**Mean nearest-neighbour distance and surface energy of films that contain platinum: Calculated Values**

This table covers 8 films that contain platinum. Their mean nearest-neighbour distance and surface energy come from r2SCAN calculations run in VASP 6.6.1.

\begin{tabular}{lrrrr}
\hline
crystal & crystal structure & film & mean nearest-neighbour distance (Å) & surface energy (J/m²) \\
\hline
AgPtBi2(10-10) & P-3m1 & 3.8 Å & 2.78 & 0.459 \\
PtS(101) & P4\_2/mmc & 9.0 Å & 2.27 & 0.938 \\
AlPt(110) & CsCl type & 10.8 Å & 2.59 & 1.067 \\
YPtSb(110) & half-Heusler & 6.9 Å & 2.76 & 1.248 \\
Ni2PtSi4(11-20) & R-3m & 5.5 Å & 2.28 & 1.671 \\
Cu5Pt(001) & P2/m & 6.2 Å & 2.54 & 1.700 \\
PdPt(110) & P4/mmm & 13.6 Å & 2.74 & 1.892 \\
PtRu(11-20) & WC type & 6.8 Å & 2.58 & 2.471 \\
\hline
\end{tabular}

- At 2.471 J/m², the surface energy of PtRu(11-20) is the highest in the set, and at 0.459 J/m², that of AgPtBi2(10-10) is the lowest.
- In this table, the mean nearest-neighbour distance and the surface energy show no clear relation.
- For AlPt(110), the mean nearest-neighbour distance is 2.59 Å and the surface energy 1.067 J/m². For PtRu(11-20), these are 2.58 Å and 2.471 J/m², close in the first but not in the second.